Change in volume per atom and distance to the site's neighbours for a set of bismuth-doped crystals

The change in volume per atom and distance to the site's neighbours of 16 bismuth-doped crystals are given in the table below. None of these values is measured: each was calculated with PBEsol in VASP.

```
crystal    crystal structure                                                               defect  change in volume (%)  mean distance to neighbours (Å)
PdTe2                   Pa-3                                           Bi-doped, cell of 24 atoms                   0.5                            2.837
Ga3SbAsP                P3m1                                           Bi-doped, cell of 24 atoms                   0.9                            2.637
SiGe3                   R-3m   Bi-doped, +1% biaxial strain in the (0001) plane, cell of 32 atoms                   1.0                            2.706
ZnSnP2                 I-42d                                           Bi-doped, cell of 32 atoms                   1.2                            2.682
Si3Ge5                 P-43m                                           Bi-doped, cell of 32 atoms                   1.8                            2.707
Zn2TeSe                  R3m                                           Bi-doped, cell of 28 atoms                   1.9                            2.637
K2Se                  I4/mmm  Bi-doped, +1.5% biaxial strain in the (001) plane, cell of 24 atoms                   2.1                            3.503
SiGe             zinc blende                                           Bi-doped, cell of 32 atoms                   2.2                            2.700
Ga4As3P                  R3m                                           Bi-doped, cell of 32 atoms                   2.2                            2.609
Zr3HfN4                 Cmmm                                           Bi-doped, cell of 32 atoms                   2.5                            2.379
PtGe2                   Pnnm                                           Bi-doped, cell of 24 atoms                   3.4                            2.744
HfSi2SnO8              I-4m2                                           Bi-doped, cell of 36 atoms                   3.8                            2.049
Ge3Sn3N8                Imm2                                           Bi-doped, cell of 28 atoms                   4.5                            2.218
Ge3N4                  I-43d                                           Bi-doped, cell of 28 atoms                   4.6                            2.179
InSnBrO3                Pmmm                                           Bi-doped, cell of 24 atoms                   4.9                            2.338
Hg6Si2O7                C2/m                                           Bi-doped, cell of 30 atoms                   6.0                            2.097
```

There is a general tendency for the distance to the site's neighbours to be smaller where the change in volume per atom is larger. Bi-doped PtGe2 goes against this. Its change in volume per atom is larger than that of Bi-doped Ga3SbAsP (3.4 % against 0.9 %), yet its distance to the site's neighbours is larger (2.744 Å against 2.637 Å).

The mean change in volume per atom is 4.9 % for the 3 crystals that contain oxygen and 2.2 % for all the others. The change in volume per atom is largest for Bi-doped Hg6Si2O7, at 6.0 %, and smallest for Bi-doped PdTe2, at 0.5 %.